Films that contain sulfur: mean nearest-neighbour distance and surface energy

Unnamed-code calculations with PBEsol supplied the mean nearest-neighbour distance and surface energy of the 14 films that contain sulfur tabulated below.

| crystal | crystal structure | film | mean nearest-neighbour distance (Å) | surface energy (J/m²) |
|---|---|---|---|---|
| CoS2(001) | Pa-3 | 5.4 Å | 2.18 | 0.6 |
| CoS(10-10) | NiAs type | 8.6 Å | 2.21 | 0.7 |
| CdAg2SiS4(100) | I-42m | 13.8 Å | 2.25 | 0.7 |
| MgZn4SeS4(11-20) | R3m | 3.9 Å | 2.26 | 0.4 |
| Zn5Se2S3(100) | C2 | 8.6 Å | 2.26 | 0.9 |
| Zn4CdS5(11-20) | R3m | 7.7 Å | 2.29 | 0.5 |
| PaSO(110) | half-Heusler | 10.5 Å | 2.30 | -0.7 |
| AlAgS2(11-20) | P3m1 | 15.7 Å | 2.34 | 0.4 |
| Zn5Te2S3(100) | C2 | 17.8 Å | 2.35 | 0.7 |
| MgCdS2(11-20) | P3m1 | 10.2 Å | 2.43 | 0.5 |
| Mg2SnS3(10-10) | P-3m1 | 6.6 Å | 2.43 | 0.6 |
| NaCrS2(11-20) | R-3m | 8.8 Å | 2.44 | 0.9 |
| K2HfSb2S6(10-10) | P-3 | 17.6 Å | 2.61 | 0.4 |
| Sn3Te2S(10-10) | P-3m1 | 3.7 Å | 2.80 | 0.5 |

Sn3Te2S(10-10) shows the largest mean nearest-neighbour distance in the table (2.80 Å), while CoS2(001) shows the smallest (2.18 Å). The mean nearest-neighbour distance gives little guide to the surface energy here. Zn4CdS5(11-20) and PaSO(110) have nearly the same mean nearest-neighbour distance, 2.29 Å and 2.30 Å, but clearly different surface energies, 0.5 J/m² and -0.7 J/m².